Point defects in crystals that contain silicon, calculated gap between filled and empty levels and substitution energy

This page collects calculated gap between filled and empty levels and substitution energy for 9 point defects in crystals that contain silicon. The calculations were carried out in SIESTA 5.4.2 at the PBE level.

```
crystal    crystal structure                      defect  gap between filled and empty levels (eV)  substitution energy (eV)
TiSi2O6                 C222  Bi-doped, cell of 36 atoms                                      0.44                     8.444
SiO2                  P6_322  Bi-doped, cell of 36 atoms                                      0.42                     6.897
Si                   diamond   C-doped, cell of 54 atoms                                      0.33                     1.605
Si5PbC6                 P3m1   B-doped, cell of 36 atoms                                      0.00                     0.990
Ru4Si3Ge                  R3  Mn-doped, cell of 32 atoms                                      0.00                     0.528
RuSi                   P2_13  Fe-doped, cell of 64 atoms                                      0.20                     0.515
Li4SiGeS6                 Cm  Mg-doped, cell of 36 atoms                                      0.14                     0.442
Si3Ge4                   R3m  Ga-doped, cell of 42 atoms                                      0.00                     0.308
SiGe6Sn                 P3m1   P-doped, cell of 32 atoms                                      0.00                     0.306
```

In general, the gap between filled and empty levels is larger where the substitution energy is higher. This does not hold for every pair. B-doped Si5PbC6 has a higher substitution energy than Mg-doped Li4SiGeS6 (0.990 eV against 0.442 eV), but a smaller gap between filled and empty levels (0.00 eV against 0.14 eV). The mean gap between filled and empty levels is 0.04 eV for the 4 crystals that contain germanium and 0.28 eV for all others.

Only neutral defects are considered, and atoms are taken to be exchanged with the pure elements in the energies given.